## Crystals that contain cobalt: maximum zone-centre phonon frequency without LO shift and volume per atom

The maximum zone-centre phonon frequency without LO shift and volume per atom shown here for 11 crystals that contain cobalt are calculated values. SevenNet was used, with SevenNet-0 as the method.

| crystal | structure | max. phonon at Γ, no LO shift (cm⁻¹) | volume per atom (Å³) |
|---|---|---|---|
| Al2CoIr | Heusler | 276 | 12.852 |
| Fe2Co3Ni5 | P4/mmm | 281 | 11.068 |
| CoPdSi2 | P2_1 | 358 | 12.612 |
| Al2CoCu | P4/mmm | 311 | 12.595 |
| Mn2Co3Pt | Cmmm | 247 | 12.136 |
| Fe2Co3Ni3 | R-3m | 264 | 10.876 |
| Co3Pt4Sn4 | P3m1 | 193 | 16.772 |
| Fe2CoPd | P4/mmm | 249 | 12.747 |
| MnCo2Ni | Pmm2 | 260 | 10.913 |
| V4Co3Sn4 | P3m1 | 240 | 15.842 |
| Co2PtSi6 | I4/mmm | 386 | 13.880 |

The maximum zone-centre phonon frequency without LO shift of Co2PtSi6, 386 cm⁻¹, is the highest value in the table. At the other end, 193 cm⁻¹ is obtained for Co3Pt4Sn4. When the maximum zone-centre phonon frequency without LO shift and the volume per atom are compared across the table, no consistent relation is found.